For 18 crystals that contain carbon the table gives shear moduli. The numbers were calculated with SevenNet-l3i5+D3(BJ), run in SevenNet. The mean atomic mass column comes from the formula alone, not from the calculations.

| crystal | shear modulus (GPa) | mean atomic mass (u) |
|---|---|---|
| In2CS (R3m) | 31.16 | 68.43 |
| HfSiC2 (P6_3mc) | 51.73 | 57.65 |
| HfSiC2 (R3m) | 49.96 | 57.65 |
| HfSiC2 (P3m1) | 41.31 | 57.65 |
| Na2Sr2CS (P-6) | 25.97 | 44.22 |
| Si5PbC6 (P3m1) | 101.14 | 34.97 |
| HfSi5C6 (P3m1) | 74.37 | 32.58 |
| GeCO4 (F-43m) | 22.08 | 24.77 |
| Ti2Si3C5 (R3m) | 48.68 | 24.00 |
| SnC3O8 (C2) | 52.49 | 23.56 |
| TiSi4C5 (R3m) | 55.80 | 22.03 |
| Al2CO (Ima2) | 73.88 | 20.49 |
| Al2CO (F-43m) | 62.77 | 20.49 |
| SiC (P6_3mc) | 124.99 | 20.05 |
| Si3CO8 (C2) | 47.83 | 18.69 |
| SiCO4 (C222_1) | 58.47 | 17.35 |
| SiH22C16Br6N2F2 (P-1) | 3.29 | 16.08 |
| Li2C2SN2O (Pm) | 9.61 | 14.25 |

SiC has the highest shear modulus in the table, 124.99 GPa, while SiH22C16Br6N2F2 has the lowest, 3.29 GPa. There is no clear pattern between shear modulus and mean atomic mass across these crystals.